This page collects the calculated density of states near the Fermi level and Fermi velocity of 6 elemental crystals, obtained with RPBE in PySCF 2.15.1. Relaxation of the structures was done earlier with PBEsol, not with the method used here.

```
crystal,structure,DOS within 0.2 eV of the Fermi level (states/eV per atom),mean Fermi velocity (×10⁵ m/s)
Ag,hcp,0.272,13.725
W,bcc,0.446,8.166
Y,fcc,1.456,3.746
Cr,bcc,0.697,5.766
Nb,bcc,1.471,5.758
Pt,fcc,1.772,4.305
```

Pt has the highest density of states near the Fermi level in the table, 1.772 states/eV per atom, and Ag the lowest density of states near the Fermi level, 0.272 states/eV per atom. Where the density of states near the Fermi level is higher, the Fermi velocity is usually lower. Nb and Y are an exception. With 1.471 states/eV per atom against 1.456 states/eV per atom, Nb has the higher density of states near the Fermi level, yet its Fermi velocity of 5.758 ×10⁵ m/s is higher than the 3.746 ×10⁵ m/s of Y.